Table of volume per atom and formation energy for crystals that contain palladium

The volume per atom and formation energy shown here were obtained from LDA calculations in VASP 6.6.1 for 18 crystals that contain palladium.

```
crystal,volume per atom (Å³),formation energy (eV/atom)
Ag2Au2PdSb (P-4m2),19.914,0.174
Ni5Pd2 (C2/m),11.365,0.059
Fe3Pd4Pt (I4/mmm),13.275,-0.026
CoNi4PdPt2 (Pmmm),11.886,-0.036
AgPd (WC type),15.052,-0.043
ZnHgPd6 (P-6m2),14.705,-0.197
PdWSi (P-62m),13.928,-0.251
PdPtIrSi3 (P4mm),13.585,-0.306
PdAs2 (Pa-3),17.553,-0.378
NiPdGe2 (P2_1/m),14.172,-0.437
Zn3Pd2 (P4/mmm),13.424,-0.457
Pd3Ge (I4/mcm),14.259,-0.474
PdS (P4_2/mmc),17.982,-0.483
NiPdPt2Ge4 (Pm),15.168,-0.485
Co2PdSi3 (P4mm),11.807,-0.517
NiPdPt2Si2 (P-4m2),14.253,-0.670
PdPtSi2 (Pmn2_1),14.552,-0.694
Co3PdPt2O6 (C2/m),9.843,-1.194
```

- Ag2Au2PdSb had the largest volume per atom of all the crystals, 19.914 Å³, whereas the volume per atom of Co3PdPt2O6 was the smallest, 9.843 Å³.
- Sorting the crystals by volume per atom did not bring them into any recognisable order of formation energy.
- The mean volume per atom was 11.179 Å³ for the 3 crystals that contain cobalt and 14.879 Å³ for the remaining ones.